**Calculated values of band gap and volume per atom for crystals that contain sulfur**

Calculations with vdW-DF3-opt2 in Quantum ESPRESSO were carried out for 9 crystals that contain sulfur. The resulting band gap and volume per atom are summarized in the table. The mean atomic mass listed in the table is obtained from the formula alone, not from the calculations.

| crystal | band gap (eV) | volume per atom (Å³) | mean atomic mass (u) |
|---|---|---|---|
| ZnS (wurtzite) | 2.01 | 19.57 | 49 |
| ZnS (zinc blende) | 1.96 | 19.55 | 49 |
| HfBeAg2S4 (I-42m) | 1.79 | 20.87 | 66 |
| Zn2SeS (P-4m2) | 1.42 | 21.13 | 60 |
| Zn4Se3S (P-43m) | 1.25 | 21.96 | 66 |
| GaCd2AgS4 (I-42m) | 0.81 | 23.33 | 66 |
| Cd4TeSeS2 (I-4) | 0.53 | 28.57 | 90 |
| Bi2Sb2S3 (R-3m) | 0.00 | 27.25 | 108 |
| Nb2S5 (C2/m) | 0.00 | 29.00 | 49 |

Across the table, a larger band gap mostly coincides with a smaller volume per atom. One deviation is seen for ZnS (wurtzite) compared with ZnS (zinc blende): the band gap is larger for ZnS (wurtzite) (2.01 eV) than for ZnS (zinc blende) (1.96 eV), whereas the volume per atom of ZnS (wurtzite) (19.57 Å³) is larger than that of ZnS (zinc blende) (19.55 Å³). A mean band gap of 1.66 eV is obtained for the 4 crystals that contain zinc, and one of 0.63 eV for the rest.

It should be kept in mind that such calculations do not establish whether each of these crystals can be synthesized. Some are known only as computed structures.